### Calculated magnetocrystalline anisotropy energies of crystals that contain cobalt

VASP 6.6.1 calculations with PBEsol gave the magnetocrystalline anisotropy energies of the 19 crystals that contain cobalt tabulated below. Mean atomic mass is derived from composition and is not a calculated result.

```
crystal             magnetic anisotropy, positive for an easy axis (meV/atom)  mean atomic mass (u)
Co2PdPt (Pmmm)                                                           0.43                   105
GaCo4Ni3 (P4/mmm)                                                        0.12                    60
CoNi2 (CdI2 type)                                                        0.10                    59
CoNi (WC type)                                                           0.08                    59
FeCo4Ni3 (P-6m2)                                                         0.04                    58
Co3Ni2 (P-3m1)                                                           0.02                    59
Mn2Fe3Co (P-3m1)                                                         0.02                    56
MnFe2Co (P4/mmm)                                                         0.01                    56
TiCo (CsCl type)                                                         0.00                    53
CoPt7 (Fm-3m)                                                            0.00                   178
CoPt3 (Cu3Au type)                                                       0.00                   161
ZnFeCo2 (Heusler)                                                        0.00                    60
FeCo2Si (Heusler)                                                        0.00                    50
Mn3GaCo4 (P4/mmm)                                                       −0.01                    59
CrCoGe (P6_3/mmc)                                                       −0.01                    61
MnFe3Co2 (P-3m1)                                                        −0.01                    57
In2Fe4Co (R-3m)                                                         −0.02                    73
FeCo2Ni (Pmm2)                                                          −0.05                    58
Fe3Co4Ni (P-6m2)                                                        −0.19                    58
```

The magnetocrystalline anisotropy energy ranges from −0.19 meV/atom for Fe3Co4Ni to 0.43 meV/atom for Co2PdPt. In this table, the mean atomic mass does not follow the magnetocrystalline anisotropy energy in any clear way. Averaged over the 3 crystals that contain platinum, the magnetocrystalline anisotropy energy is 0.14 meV/atom. Over the others it is 0.01 meV/atom.